Calculated ionisation energy and band gap of films with (110) faces

Consider the 8 films with (110) faces in the table below, whose ionisation energy and band gap have been obtained from RPBE calculations run in SIESTA.

```
crystal        crystal structure                   film  ionisation energy (eV)  band gap (eV)
ZrSiO4(110)             I4_1/amd                  9.4 Å                     7.5          4.025
SiGeO4(110)               I4_1md                  4.3 Å                     8.4          2.757
AlN(110)             zinc blende                  6.2 Å                     5.7          2.562
TiO2(110)                      –  8 Å, O at the surface                     6.5          2.551
Sn4PbTe5(110)             I4/mmm                  9.7 Å                     4.2          0.555
LuN(110)               rock salt                 10.1 Å                     2.5          0.487
BSb(110)             zinc blende                  9.2 Å                     4.6          0.346
KNaAu2(110)               P4/mmm                  5.3 Å                     2.8          0.218
```

The ionisation energy is highest for SiGeO4(110), at 8.4 eV, and lowest for LuN(110), at 2.5 eV. There is a general tendency for the ionisation energy to be higher in crystals whose band gap is larger, even if not every pair follows it.

One exception is ZrSiO4(110) compared with SiGeO4(110). Its band gap of 4.025 eV exceeds the 2.757 eV of SiGeO4(110), while its ionisation energy of 7.5 eV is lower than the 8.4 eV of SiGeO4(110). For the 3 crystals that contain oxygen, the ionisation energy averages 7.5 eV, whereas the remaining crystals have a mean of 4.0 eV.